This table holds calculated mean nearest-neighbour distance and formation energy for 6 crystals that contain gold. The calculations used HSE06 and were run in the unnamed code. The atomic mass column is taken from the formula. It was not calculated.

```
crystal  structure  mean nearest-neighbour distance (Å)  formation energy (eV/atom)  mean atomic mass (u)
AuSi4         Ccce                               2.4545                        0.36                  61.9
AuGe4         Ccce                               2.6335                        0.24                  97.5
CuAuSn        R-3m                               2.6125                       −0.01                 126.4
AuSn4         Ccce                               2.8780                       −0.01                 134.4
InAu3       I4/mmm                               2.9493                       −0.15                 176.4
TiAu8       I4/mmm                               2.8416                       −0.08                 180.4
```

In most cases, the crystal with the higher formation energy has the smaller mean nearest-neighbour distance. Compare AuGe4 with CuAuSn. The formation energy is 0.24 eV/atom for AuGe4 and −0.01 eV/atom for CuAuSn. The mean nearest-neighbour distance is 2.6335 Å for AuGe4 and 2.6125 Å for CuAuSn, so AuGe4 has the larger mean nearest-neighbour distance despite its higher formation energy. Of all crystals listed, InAu3 has the largest mean nearest-neighbour distance (2.9493 Å) and AuSi4 the smallest (2.4545 Å). The mean nearest-neighbour distance grows at each step down the group in the series AuSi4 2.4545 Å, AuGe4 2.6335 Å, AuSn4 2.8780 Å.